Crystals of two elements compared by formation energy and volume per atom

We calculated the formation energy and volume per atom of 10 crystals of two elements with PET-MAD-S 1.6 in UPET, and the results are listed below.

```json
[
  {"crystal": "Cu3Sn", "structure": "Pmmn", "formation energy (eV/atom)": 0.028, "volume per atom (Å³)": 14.023},
  {"crystal": "WMo2", "structure": "P-3m1", "formation energy (eV/atom)": -0.001, "volume per atom (Å³)": 15.893},
  {"crystal": "ZrAl3", "structure": "I4/mmm", "formation energy (eV/atom)": -0.514, "volume per atom (Å³)": 17.297},
  {"crystal": "Si11C", "structure": "Cm", "formation energy (eV/atom)": 0.126, "volume per atom (Å³)": 18.244},
  {"crystal": "Si9Ge", "structure": "R3m", "formation energy (eV/atom)": 0.002, "volume per atom (Å³)": 20.397},
  {"crystal": "ZrS2", "structure": "P4_2/nmc", "formation energy (eV/atom)": -1.589, "volume per atom (Å³)": 21.120},
  {"crystal": "Ru2Pb3", "structure": "P-4c2", "formation energy (eV/atom)": 0.272, "volume per atom (Å³)": 21.209},
  {"crystal": "NbSe4", "structure": "P4/mcc", "formation energy (eV/atom)": -0.607, "volume per atom (Å³)": 23.034},
  {"crystal": "SrIn3", "structure": "P6_3/mmc", "formation energy (eV/atom)": -0.436, "volume per atom (Å³)": 28.823},
  {"crystal": "BiSb", "structure": "P2/m", "formation energy (eV/atom)": 0.003, "volume per atom (Å³)": 34.453}
]
```

The formation energy does not follow the volume per atom in any obvious way across this set of crystals. ZrS2 and Ru2Pb3 have nearly the same volume per atom (21.120 Å³ and 21.209 Å³), but their formation energy differs clearly (-1.589 eV/atom against 0.272 eV/atom).